Using VASP 6.6.1, I obtained the density and volume per atom of 19 crystals that contain tantalum at the r2SCAN level. These calculated values are listed in the table. Unlike the other columns, the mean atomic mass is not a result of the calculations but is fixed by the formula.

| crystal | structure | mean atomic mass (u) | density (g/cm³) | volume per atom (Å³) |
|---|---|---|---|---|
| KLiTa2S6 | Cmmm | 60.0 | 4.698 | 21.218 |
| TaNb5P6 | R3 | 69.3 | 5.804 | 19.819 |
| Ta7Nb | Im-3m | 169.9 | 15.545 | 18.154 |
| TaNbAs4 | P2/m | 95.6 | 8.752 | 18.137 |
| ZrTa3Si8 | Amm2 | 71.6 | 7.756 | 15.322 |
| Ti3TaSi4 | Pmm2 | 54.6 | 6.015 | 15.076 |
| Ta7Fe6 | R-3m | 123.2 | 13.783 | 14.843 |
| TiTaSi4 | P2/c | 56.9 | 6.643 | 14.212 |
| CsLiTa2O6 | P4/mmm | 59.8 | 7.602 | 13.057 |
| Li2TaNbO6 | Fm-3m | 38.4 | 5.238 | 12.164 |
| NaLiTa2O6 | R32 | 48.8 | 7.183 | 11.277 |
| TaFeO4 | P2_1/c | 50.1 | 7.429 | 11.206 |
| TaNbC2 | P2/m | 74.5 | 11.039 | 11.202 |
| Ta4WC5 | R-3m | 96.8 | 14.630 | 10.983 |
| TaNb5N6 | P-6m2 | 60.8 | 9.301 | 10.854 |
| TaN | NiAs type | 97.5 | 14.993 | 10.796 |
| TaWMoN3 | R3 | 83.8 | 13.381 | 10.398 |
| TaW2MoN4 | Amm2 | 87.6 | 14.029 | 10.366 |
| TaAl2PO8 | P2 | 32.8 | 6.053 | 9.004 |

I observe a general tendency for the mean atomic mass to be higher in crystals whose density is higher, with some exceptions. I find a departure from this tendency in NaLiTa2O6 and KLiTa2S6. The density is 7.183 g/cm³ for NaLiTa2O6 and 4.698 g/cm³ for KLiTa2S6, so it is higher for NaLiTa2O6, yet the mean atomic mass of NaLiTa2O6, 48.8 u, is lower than the 60.0 u of KLiTa2S6. Although its atoms are heavier, KLiTa2S6 is the less dense of the two. The reason is that they take up more room, with a volume per atom of 21.218 Å³ against 11.277 Å³ for NaLiTa2O6. I also find the opposite behaviour for TaFeO4 and TaNb5P6, where the higher density belongs to TaFeO4 (7.429 g/cm³, compared with 5.804 g/cm³ for TaNb5P6) but the mean atomic mass of TaFeO4, 50.1 u, is lower than the 69.3 u obtained for TaNb5P6. The lower density of TaNb5P6 compared with TaFeO4, despite its heavier atoms, follows from its volume per atom: 19.819 Å³ for TaNb5P6 against 11.206 Å³ for TaFeO4.